Crystals that contain hafnium: maximum atomic spin moment, formation energy and volume per atom

I ran 8 crystals that contain hafnium through VASP 6.6.1 at the PBE level. The table gives their maximum atomic spin moment, formation energy and volume per atom. The mean atomic mass follows from the formula alone. The calculations don't give it.

```
crystal          structure  max. spin moment of an atom (μB)  mean atomic mass (u)  formation energy (eV/atom)  volume per atom (Å³)
HfTi2TaO8            P-4m2                              0.43                  48.6                      -2.958                 10.61
La2HfCo16              R3m                              1.51                  73.6                      -0.078                 13.51
HfFeAs                Pnma                              0.44                 103.1                      -0.703                 14.96
Li16Hf6Fe7           Fm-3m                              2.81                  54.2                       0.418                 15.26
Hf6Ga16Fe7          I4/mmm                              1.65                  88.9                      -0.289                 15.34
Hf4Ni4Ge7           I4/mmm                              0.00                  97.1                      -0.548                 15.36
HfVSi         half-Heusler                              2.33                  85.8                       0.364                 19.47
Hf18Co5SiSn3            Pm                              0.00                 144.1                      -0.358                 19.66
```

Crystals with a higher formation energy mostly have a larger maximum atomic spin moment as well. It's a tendency, not a rule. The trend breaks for Hf18Co5SiSn3 and HfFeAs. Their formation energies are -0.358 eV/atom and -0.703 eV/atom, their maximum atomic spin moments 0.00 μB and 0.44 μB. So Hf18Co5SiSn3 has the higher formation energy but a smaller maximum atomic spin moment.